**Calculated mean nearest-neighbour distance and minimum optical phonon frequency of crystals of space group Pmmm**

For 10 crystals of space group Pmmm, the mean nearest-neighbour distance and minimum optical phonon frequency were calculated with PET-MAD-S 1.6, using UPET. The results are given in the following table. The column for the mean atomic mass was determined by the formula of each compound, not by the calculations.

| crystal | mean atomic mass (u) | mean nearest-neighbour distance (Å) | min. optical phonon at Γ (cm⁻¹) |
|---|---|---|---|
| Li6SiTe | 25 | 2.51 | -75 |
| K6SiTe | 49 | 3.40 | -43 |
| Ta2AlCu | 113 | 2.74 | 61 |
| ZrTaGe2 | 104 | 2.70 | -78 |
| Y2ScInN4 | 49 | 2.35 | 83 |
| HfTi2NbSi4 | 60 | 2.60 | -99 |
| HfNbSiGe | 93 | 2.66 | -133 |
| CuPt3 | 162 | 2.71 | 75 |
| Nb8C3N5 | 53 | 2.19 | -83 |
| Ge4SeS3 | 58 | 2.72 | -151 |

For these crystals, the mean nearest-neighbour distance was not a useful guide to the minimum optical phonon frequency, as the two showed no clear relation. The 3 crystals that contain germanium had a mean minimum optical phonon frequency of -121 cm⁻¹, against -12 cm⁻¹ for the others. Imaginary phonon frequencies were recorded in the table as negative values, and they indicated that the structure could not be stable in this form.